Results for crystals of space group P31m that contain nitrogen: lattice parameter a and estimated Vickers hardness

This table gives computed lattice parameter a and estimated Vickers hardness for 6 crystals of space group P31m that contain nitrogen. The calculations used PBEsol as implemented in Quantum ESPRESSO.

| crystal | a (Å) | estimated Vickers hardness (GPa) |
|---|---|---|
| AlGa3In2N6 | 5.687 | 13 |
| Al6P5N | 6.451 | 7 |
| Al5GaN6 | 5.412 | 18 |
| Al2InSi3C3N3 | 5.446 | 19 |
| AlIn2Si3C3N3 | 5.536 | 17 |
| Al2GaB3N6 | 4.945 | 21 |

In most cases, the crystals with a larger lattice parameter a have a lower estimated Vickers hardness. Compare Al2InSi3C3N3 with Al5GaN6. The lattice parameter a is larger for Al2InSi3C3N3 (5.446 Å against 5.412 Å). The estimated Vickers hardness is higher for Al2InSi3C3N3 (19 GPa against 18 GPa). The lattice parameter a reaches its maximum of 6.451 Å for Al6P5N. Its minimum, 4.945 Å, belongs to Al2GaB3N6. Averaged over the 3 crystals that contain gallium, the lattice parameter a is 5.348 Å. The other crystals give a mean of 5.811 Å.